Crystals of 5 elements: longitudinal speed of sound, transverse speed of sound, Young's modulus and Poisson's ratio

Values of longitudinal speed of sound, transverse speed of sound, Young's modulus and Poisson's ratio for 10 crystals of 5 elements follow. They were calculated with MACE-MPA-0 in MACE 0.3.16.

| crystal | longitudinal speed of sound (km/s) | transverse speed of sound (km/s) | Young's modulus (GPa) | Poisson's ratio |
|---|---|---|---|---|
| Mg2CdHgTe3S (Pmm2) | 3.4 | 1.69 | 37.1 | 0.3307 |
| ZnCd3Te2SeS (Pmm2) | 3.5 | 1.72 | 41.6 | 0.3391 |
| GaCd2AgSe2S2 (Fmm2) | 3.7 | 1.76 | 41.7 | 0.3527 |
| Al2Ga2Sb2PN (P2) | 4.4 | 2.02 | 51.7 | 0.3644 |
| Mg5ZnTeSe3S2 (Pm) | 4.7 | 2.33 | 46.7 | 0.3361 |
| LaY3Ta2Nb2O16 (C2) | 5.8 | 3.01 | 151.9 | 0.3115 |
| Sr6Li2SbAsO12 (R-3) | 5.7 | 3.21 | 130.4 | 0.2676 |
| ZrHfCo4Si3Ge (Amm2) | 6.2 | 3.38 | 234.4 | 0.2840 |
| Sr2MnAlO5F (Pmmm) | 7.1 | 4.33 | 231.9 | 0.2078 |
| TiSi2Ge4SnO16 (Pmm2) | 8.4 | 4.89 | 326.6 | 0.2459 |

- The highest Young's modulus belongs to TiSi2Ge4SnO16, at 326.6 GPa. The lowest Young's modulus belongs to Mg2CdHgTe3S, at 37.1 GPa.
- In most cases a crystal with a higher longitudinal speed of sound also has a higher Young's modulus.
- Mg5ZnTeSe3S2 is an exception: its longitudinal speed of sound is higher than that of Al2Ga2Sb2PN (4.7 km/s against 4.4 km/s), yet its Young's modulus is lower (46.7 GPa against 51.7 GPa).